**Computed values of volume per atom and density for elemental crystals**

The volume per atom and density of 10 elemental crystals were obtained from r2SCAN calculations run in the unnamed code, and the results are tabulated here.

| crystal | volume per atom (Å³) | density (g/cm³) |
|---|---|---|
| Ca (P6_3/mmc) | 43.31 | 1.54 |
| Cl (P3_121) | 28.87 | 2.04 |
| Si (Pm-3n) | 14.14 | 3.30 |
| Si (fcc) | 13.86 | 3.37 |
| Y (P6_3/mmc) | 33.36 | 4.42 |
| Se (Pm-3m) | 22.44 | 5.84 |
| Zr (R-3m) | 23.61 | 6.42 |
| Sb (hcp) | 27.05 | 7.47 |
| Pb (C2/m) | 32.42 | 10.61 |
| Rh (Pm-3n) | 14.20 | 12.04 |

- Of the crystals in the table, Rh had the highest density, at 12.04 g/cm³, and Ca the lowest, at 1.54 g/cm³.
- The volume per atom and the density appeared unrelated across the table.
- Density was taken as the mean atomic mass in u divided by the volume per atom in Å³, multiplied by 1.6605 to give g/cm³.
- The volume per atom of Si (Pm-3n), 14.14 Å³, was close to that of Rh, 14.20 Å³. Their densities differed clearly, however: 3.30 g/cm³ against 12.04 g/cm³.